Minimum optical phonon frequency, Young's modulus, bulk modulus and maximum zone-centre phonon frequency without LO shift of crystals of space group C2 that contain nitrogen

Calculations with MACE-MPA-0 in MACE gave the minimum optical phonon frequency, Young's modulus, bulk modulus and maximum zone-centre phonon frequency without LO shift of the 9 crystals of space group C2 that contain nitrogen listed here.

| crystal | min. optical phonon at Γ (cm⁻¹) | Young's modulus (GPa) | bulk modulus (GPa) | max. phonon at Γ, no LO shift (cm⁻¹) |
|---|---|---|---|---|
| Hf3Si3N8 | 80 | 150.74 | 166.9 | 855.60 |
| Zr3Si3N8 | 98 | 152.76 | 141.2 | 761.23 |
| ZrTi5C2N2 | 161 | 249.13 | 198.5 | 592.16 |
| HfTi5C2N2 | 142 | 262.49 | 203.8 | 601.22 |
| Ti5NbC2N2 | 175 | 276.63 | 220.8 | 611.03 |
| TaNb7C4N4 | 117 | 293.05 | 326.7 | 559.05 |
| Si3Ge3N8 | 174 | 295.61 | 210.5 | 890.02 |
| Zr3Hf2VN6 | 54 | 316.50 | 241.6 | 499.01 |
| TaNb3N4 | 135 | 408.01 | 351.7 | 536.70 |

A higher bulk modulus generally went together with a higher Young's modulus. Hf3Si3N8 and Zr3Si3N8 did not follow this tendency. Hf3Si3N8 had the higher bulk modulus of the two (166.9 GPa against 141.2 GPa), but its Young's modulus of 150.74 GPa was lower than the 152.76 GPa of Zr3Si3N8.

The 3 crystals that contain silicon had a mean Young's modulus of 199.70 GPa, the others one of 300.97 GPa. At 408.01 GPa, TaNb3N4 showed the highest Young's modulus of the table. Hf3Si3N8 showed the lowest Young's modulus, at 150.74 GPa.

Whether each of these crystals can actually be made was not shown by the calculations. Some of them exist only on paper.